### Selected yttrium-doped crystals and their calculated substitution energy, change in volume per atom and density of states near the Fermi level

The table below lists the substitution energy, change in volume per atom and density of states near the Fermi level of 20 yttrium-doped crystals. All values were calculated with PBEsol in the unnamed plane-wave code.

\begin{tabular}{lrrrrr}
\hline
crystal & crystal structure & defect & substitution energy (eV) & change in volume (\%) & DOS within 0.4 eV of the Fermi level (states/eV per atom) \\
\hline
HfNbC2 & P4/mmm & Y-doped, cell of 32 atoms & 1.862 & 1.3 & 0.282 \\
Ta & bcc & Y-doped, cell of 32 atoms & 1.820 & 1.3 & 1.292 \\
Ru & hcp & Y-doped, cell of 36 atoms & 1.572 & 2.0 & 0.849 \\
NbN & WC type & Y-doped, cell of 36 atoms & 1.227 & 1.4 & 0.264 \\
EuCd2As2 & P-3m1 & Y-doped, cell of 30 atoms & 0.732 & -0.8 & 0.572 \\
ThTc2Si2 & I4/mmm & Y-doped, +1.6\% biaxial strain in the (001) plane, cell of 25 atoms & 0.372 & -0.3 & 0.859 \\
HfPt3 & P6\_3/mmc & Y-doped, cell of 32 atoms & 0.319 & 0.7 & 0.346 \\
La3Ag4Sn4 & Immm & Y-doped, cell of 33 atoms & 0.265 & -0.8 & 0.295 \\
LaTbCo4 & F-43m & Y-doped, cell of 24 atoms & 0.244 & 0.5 & 1.961 \\
La & fcc & Y-doped, cell of 36 atoms & 0.053 & -0.2 & 1.613 \\
LuH2 & fluorite & Y-doped, cell of 24 atoms & -0.084 & 1.5 & 0.197 \\
ScS & rock salt & Y-doped, cell of 54 atoms & -0.086 & 0.8 & 0.493 \\
GdCo5 & P6/mmm & Y-doped, cell of 36 atoms & -0.199 & -0.1 & 1.480 \\
ScTe & NiAs type & Y-doped, +1\% biaxial strain in the (0001) plane, cell of 36 atoms & -0.220 & 0.7 & 0.748 \\
Hf4BiAsP2 & P-6m2 & Y-doped, cell of 32 atoms & -0.455 & 1.3 & 0.358 \\
ThSbTe & P4/nmm & Y-doped, cell of 24 atoms & -0.524 & -0.6 & 0.481 \\
CaB3C3 & R3m & Y-doped, cell of 28 atoms & -0.836 & 1.1 & 0.281 \\
Th3Na & Cu3Au type & Y-doped, cell of 32 atoms & -1.385 & 0.2 & 1.473 \\
Pt & fcc & Y-doped, cell of 36 atoms & -3.409 & 1.3 & 1.374 \\
IrO2 & P4\_2/mnm & Y-doped, cell of 24 atoms & -5.439 & 4.5 & 0.514 \\
\hline
\end{tabular}

Within this table, the density of states near the Fermi level and the substitution energy show no clear relation to each other.

The defects are neutral, and their energies correspond to the exchange of atoms with the elements in their pure form.